Crystals of space group Cc, calculated mean nearest-neighbour distances

Below are mean nearest-neighbour distances of 18 crystals of space group Cc. We calculated them with VASP at the r2SCAN level. Note on the mass column: these values come from the formulas, not from the calculations.

| crystal | mean atomic mass (u) | mean nearest-neighbour distance (Å) |
|---|---|---|
| Na4CuO3 | 25 | 2.0782 |
| InP3O9 | 27 | 1.5549 |
| NbVO5 | 32 | 1.7754 |
| AsNO | 35 | 1.7419 |
| Na3BSe2S | 39 | 2.3070 |
| NbCuO3 | 41 | 1.9376 |
| AlIn2N3 | 50 | 1.9800 |
| Ga3AsP2 | 58 | 2.3721 |
| GaIn3N4 | 59 | 2.0517 |
| CdAgAsS3 | 65 | 2.3541 |
| InCuSeS | 72 | 2.3805 |
| Hf2N2O | 80 | 2.0464 |
| AlIn3As4 | 84 | 2.5459 |
| ZnSnSbP | 84 | 2.4861 |
| InCdAgSe3 | 95 | 2.6027 |
| BaHfGe2Cl | 99 | 2.7070 |
| Cu2SnTe3 | 105 | 2.6073 |
| SiGeSnTe6 | 109 | 2.6221 |

Of all entries, BaHfGe2Cl has the largest mean nearest-neighbour distance, 2.7070 Å. InP3O9 has the smallest one, 1.5549 Å. Crystals with a larger mean nearest-neighbour distance mostly have a higher mean atomic mass as well. Na4CuO3 breaks the pattern when set beside NbCuO3. Its mean nearest-neighbour distance is larger (2.0782 Å against 1.9376 Å). Its mean atomic mass, however, is lower (25 u against 41 u). Another exception is Ga3AsP2 compared with Hf2N2O. The larger mean nearest-neighbour distance belongs to Ga3AsP2, with 2.3721 Å versus 2.0464 Å for Hf2N2O. The mean atomic mass of Ga3AsP2 is still lower, at 58 u versus 80 u for Hf2N2O. Na4CuO3 and Hf2N2O have nearly the same mean nearest-neighbour distance, 2.0782 Å and 2.0464 Å. Their mean atomic mass differs clearly: 25 u against 80 u.